## Computed values for point defects in crystals that contain aluminium: maximum gap near the Fermi level, change in volume per atom and distance to the site's neighbours

Here we have 12 point defects in crystals that contain aluminium. For each one the table gives the maximum gap near the Fermi level, change in volume per atom and distance to the site's neighbours. These are calculated values, from PBEsol runs in VASP.

```
crystal,crystal structure,defect,max. gap near the Fermi level (eV),change in volume (%),mean distance to neighbours (Å)
AlPO4,C222_1,"Si-doped, cell of 24 atoms",5.4,-0.807,1.6404
GaAl3N4,Pm,16.7% Sc,3.4,4.237,2.0361
AlN,zinc blende,"C-doped, cell of 54 atoms",2.4,0.689,1.9489
AlAgO2,P6_3/mmc,"Ga-doped, cell of 32 atoms",1.5,1.126,1.9785
AlP,zinc blende,"As-doped, cell of 32 atoms",1.4,0.695,2.4368
Sc2AlInN4,Pmm2,"Sn-doped, cell of 32 atoms",1.2,1.923,2.2392
InAlN2,P3m1,"C-doped, cell of 36 atoms",1.0,0.557,2.0425
Al2AsP,R3m,"Pb-doped, −1.2% biaxial strain in the (0001) plane, cell of 28 atoms",0.8,1.622,2.6882
Al4SbAs2P,Pmm2,"Si-doped, cell of 32 atoms",0.6,0.714,2.4209
InAlSb2,I-42d,"Si-doped, cell of 32 atoms",0.6,-1.583,2.5280
Al3In2As5,Imm2,10% Ge,0.3,0.220,2.5375
Sc3Al2N5,Immm,10% C,0.3,1.334,2.1496
```

Now compare distance to the site's neighbours and maximum gap near the Fermi level. Crystals with a larger distance to the site's neighbours mostly have a smaller maximum gap near the Fermi level. This is a tendency, not a strict rule. The trend does not hold for every pair. Compare Pb-doped Al2AsP with Sc3Al2N5 with 10% C. The distance to the site's neighbours of Pb-doped Al2AsP is 2.6882 Å, that of Sc3Al2N5 with 10% C is 2.1496 Å. But the maximum gap near the Fermi level of Pb-doped Al2AsP is larger, at 0.8 eV against 0.3 eV.

Look also at As-doped AlP and C-doped InAlN2. Here As-doped AlP has the larger distance to the site's neighbours of the two, with 2.4368 Å against 2.0425 Å. Still, its maximum gap near the Fermi level of 1.4 eV is larger than the 1.0 eV found for C-doped InAlN2. Now group the crystals. Take the 3 that contain arsenic. Their maximum gap near the Fermi level averages 0.6 eV. For the rest, the average is 1.9 eV.